**Calculated elastic constant C11 and Debye temperature for crystals of three elements**

The values of elastic constant C11 and Debye temperature below were calculated, not measured. They cover 19 crystals of three elements and were obtained with AM05 in SIESTA 5.4.2.

\begin{tabular}{lrrr}
\hline
crystal & structure & C11 (GPa) & elastic Debye temperature (K) \\
\hline
Ta3MoC4 & Pm-3m & 789.19 & 618.6 \\
TaMoC2 & P4/mmm & 626.03 & 633.7 \\
TaNbC2 & P4/mmm & 600.82 & 645.3 \\
BaNbO3 & cubic perovskite & 354.47 & 537.4 \\
AlInO3 & R3m & 284.51 & 580.6 \\
BaTiO3 & R3m & 266.97 & 474.6 \\
BaSnO3 & cubic perovskite & 265.31 & 498.1 \\
HfSF2 & P4/mmm & 259.00 & 380.3 \\
MgSnN2 & R3m & 209.26 & 441.7 \\
TiSiO4 & F-43m & 137.10 & 453.9 \\
ReTeS & F-43m & 131.30 & 268.0 \\
BAsO4 & I-4 & 114.17 & 485.6 \\
Ga2CdO4 & I-4 & 108.86 & 298.8 \\
SnClF & P4/nmm & 88.65 & 252.7 \\
PbClF & P4/nmm & 86.27 & 209.8 \\
Hg4Se3S & P3m1 & 71.85 & 140.3 \\
BBiO4 & I-4 & 68.42 & 206.7 \\
Mg3ZnSe4 & P-43m & 65.77 & 253.2 \\
Ga2CdS4 & I-4 & 56.95 & 276.2 \\
\hline
\end{tabular}

Where the elastic constant C11 is higher, the Debye temperature is usually higher too. One exception involves HfSF2 and BAsO4. Of the two, HfSF2 has the higher elastic constant C11, 259.00 GPa to 114.17 GPa. Its Debye temperature, at 380.3 K, is lower than the 485.6 K of BAsO4. PbClF likewise runs against the tendency when compared with Ga2CdS4. The elastic constant C11 of PbClF is 86.27 GPa, which is higher than the 56.95 GPa of Ga2CdS4. Its Debye temperature, however, is 209.8 K and thus lower than 276.2 K. The highest elastic constant C11 belongs to Ta3MoC4. The lowest belongs to Ga2CdS4. For the 3 crystals that contain carbon, the mean elastic constant C11 is 672.01 GPa. For the rest it is 160.55 GPa.